For 11 crystals of four elements, we calculated the Young's modulus, elastic constant C44, elastic constant C33 and Poisson's ratio with PET-OMAD-S in UPET 0.3.1, and the results are collected below.

```
crystal             Young's modulus (GPa)  C44 (GPa)  C33 (GPa)  Poisson's ratio
ScGaAsP (R3m)                          27       1.47      122.4           0.4307
AlIn6As2P5 (I4mm)                      74      18.07       73.7           0.3113
ZnHgSeS (P3m1)                         55      19.11      117.0           0.3416
Mg2AlCuSe4 (I-42m)                     52      24.17       74.8           0.3447
Y2Sc3GaN6 (R3)                        156      98.48      224.4           0.3235
Li2TaNbO6 (R-3)                       222     100.88      261.5           0.2360
Sc2AlIn2N5 (R3m)                      299     107.97      392.4           0.2404
ScAlGaN3 (I4mm)                       363     184.71      365.1           0.2165
HfTi2CN2 (P3m1)                       409     191.24      433.4           0.2259
HfTiTaN3 (P-3m1)                      351     193.84      389.9           0.2888
HfTiTaN3 (P3m1)                       351     196.48      392.2           0.2920
```

Broadly speaking, crystals whose elastic constant C33 is higher mostly have a higher elastic constant C44 too. This does not hold for ScGaAsP and Mg2AlCuSe4. The elastic constant C33 of ScGaAsP is higher (122.4 GPa against 74.8 GPa), but its elastic constant C44 of 1.47 GPa is lower than the 24.17 GPa of Mg2AlCuSe4. The elastic constant C33 is highest for HfTi2CN2 and lowest for AlIn6As2P5, at 433.4 GPa and 73.7 GPa respectively. Sc2AlIn2N5 and HfTiTaN3 (P3m1) have almost the same elastic constant C33 (392.4 GPa and 392.2 GPa), but their elastic constant C44 differs clearly: 107.97 GPa against 196.48 GPa. The 6 crystals that contain nitrogen have a mean elastic constant C33 of 366.2 GPa, compared with 129.9 GPa for the rest.